Table of maximum shift of a host atom and defect formation energy for hydrogen interstitials in crystals that contain oxygen

The following table contains calculated maximum shift of a host atom and defect formation energy for 10 hydrogen interstitials in crystals that contain oxygen. The calculations were done with SevenNet-l3i5 in SevenNet.

```
crystal    crystal structure                            defect  max. shift of a host atom (Å)  defect formation energy (eV)
ZrHf3O8                I-42m  H interstitial, cell of 25 atoms                            0.6                         1.910
Zr4Pd2O                Fd-3m  H interstitial, cell of 29 atoms                            0.0                         1.443
Zr2HfTiO8                 Pm  H interstitial, cell of 25 atoms                            0.2                         0.989
GaCuO2              P6_3/mmc  H interstitial, cell of 33 atoms                            0.2                         0.692
Ta2O5                   Pbam  H interstitial, cell of 29 atoms                            0.4                         0.499
KNbO3                   Amm2  H interstitial, cell of 31 atoms                            0.3                         0.365
InBiO3                   R32  H interstitial, cell of 31 atoms                            0.7                         0.280
TiCd2SnO6                 R3  H interstitial, cell of 41 atoms                            0.4                         0.141
RhO2                P4_2/mnm  H interstitial, cell of 25 atoms                            0.3                        -0.976
PbO2                    Pbcn  H interstitial, cell of 25 atoms                            0.2                        -1.675
```

In this set, the defect formation energy is highest for the H interstitial in ZrHf3O8 and lowest for the H interstitial in PbO2. For these crystals, knowing the defect formation energy says little about the maximum shift of a host atom. Separating the 3 crystals that contain zirconium from the rest gives mean defect formation energies of 1.447 eV and -0.096 eV, respectively. All defects considered here are neutral. I give their energies for atoms exchanged with the pure elements.